## Density and volume per atom across a set of crystals of space group R-3m that contain carbon

We calculated the density and volume per atom of 12 crystals of space group R-3m that contain carbon with SevenNet-l3i5, running the calculations in SevenNet. The table gathers the results. One column needs no calculation at all: the mean atomic mass comes straight from the formula.

```
crystal    density (g/cm³)  mean atomic mass (u)  volume per atom (Å³)
TaVC2                10.42                  64.0                  10.2
Al4C                  2.01                  24.0                  19.8
Hf2Ti3CN4             8.89                  56.9                  10.6
VMoC2                 7.25                  42.7                   9.8
Ti5Al2C3              4.12                  32.9                  13.3
V2SiC                 5.12                  35.5                  11.5
TaMoC2               11.47                  75.2                  10.9
TaWC2                14.81                  97.2                  10.9
Zr2Ti2C3N             5.90                  41.0                  11.5
Ti8C5                 4.54                  34.1                  12.5
ZrNb3C4               7.34                  52.2                  11.8
Li6SeC                2.34                  16.6                  11.8
```

For volume per atom, the table runs from 9.8 Å³ for VMoC2 up to 19.8 Å³ for Al4C. In this table, volume per atom and density tend to pull against each other, with a larger volume per atom in most cases pairing with a lower density. Not every pair follows this rule. TaMoC2 has a larger volume per atom than VMoC2 (10.9 Å³ against 9.8 Å³), yet its density is higher: 11.47 g/cm³ against 7.25 g/cm³. It may seem odd that TaMoC2 is denser than VMoC2 even though it has the larger volume per atom. The reason is that its atoms are heavier on average, with 75.2 u against 42.7 u.